### Calculated maximum gap near the Fermi level and maximum atomic spin moment for point defects in crystals that contain calcium

Logged here are 11 point defects in crystals that contain calcium with their maximum gap near the Fermi level and maximum atomic spin moment, computed at the HSE06@PBE level using GPAW. These runs used structures relaxed previously with PBE.

```
crystal     crystal structure                                                              defect  max. gap near the Fermi level (eV)  max. spin moment of an atom (μB)
SrCaF4                 P4/mmm                                          Bi-doped, cell of 24 atoms                               5.150                              0.33
CaCdF4                   Pmmn                                          Ag-doped, cell of 24 atoms                               2.484                              0.57
CaF2                     Pnma                                          Bi-doped, cell of 24 atoms                               4.782                              0.33
Ca3PbF8                P4/mmm                                    F interstitial, cell of 25 atoms                               4.875                              0.28
CaRh2O4                spinel                                                             6.25% F                               1.161                              0.31
CaMgF4                   Cmmm                                          Sb-doped, cell of 24 atoms                               2.989                              0.34
CaS                      R-3m  P-doped, +1.2% biaxial strain in the (111) plane, cell of 32 atoms                               1.927                              0.24
CaMoO4                 I4_1/a                                                             12.5% N                               2.233                              0.25
CaClF                    Pmmn                   12.5% Se, +1.2% biaxial strain in the (100) plane                               4.116                              0.35
CaAlF5                   C2/c                           F vacancy (site 1 of 3), cell of 27 atoms                               6.278                              0.15
Rb2CaSnCl6                 R3                                          Sr-doped, cell of 30 atoms                               2.098                              0.26
```

No obvious pattern links the maximum gap near the Fermi level of these crystals to their maximum atomic spin moment. Of the crystals listed, the F vacancy in CaAlF5 has the largest maximum gap near the Fermi level, at 6.278 eV, whilst CaRh2O4 with 6.25% F has the smallest, at 1.161 eV. The 7 crystals that contain fluorine have a mean maximum gap near the Fermi level of 4.382 eV, against 1.855 eV for the others.